# Values of band gaps for crystals that contain magnesium

Below are 10 crystals that contain magnesium. Their band gaps come from calculations with PBEsol, run in GPAW. Before these calculations, each structure had been relaxed with r2SCAN. The mean atomic mass is not a calculated result. It follows directly from the formula of each crystal.

| crystal | structure | mean atomic mass (u) | band gap (eV) |
|---|---|---|---|
| BaMgCl2F2 | Cm | 45 | 5.027 |
| BaMgI2F2 | Cm | 76 | 2.525 |
| MgCd2O3 | P3m1 | 50 | 0.000 |
| BaMgBr2F2 | Cm | 60 | 4.014 |
| Mg3ZnTe4 | Cmmm | 81 | 0.392 |
| MgZnHgTe3 | Cm | 112 | 0.701 |
| Mg2SbBr | R-3m | 63 | 0.000 |
| Mg2Ge2Te3SeS2 | Cm | 72 | 0.000 |
| Mg5PbTeSe4S | Cm | 67 | 1.486 |
| SrMgTe2 | R-3m | 92 | 1.752 |

The series BaMgCl2F2 5.027 eV, BaMgBr2F2 4.014 eV, BaMgI2F2 2.525 eV follows one element down its group. Step by step, the band gap falls. Knowing the band gap of a crystal here tells us little about its mean atomic mass. The two are not clearly related.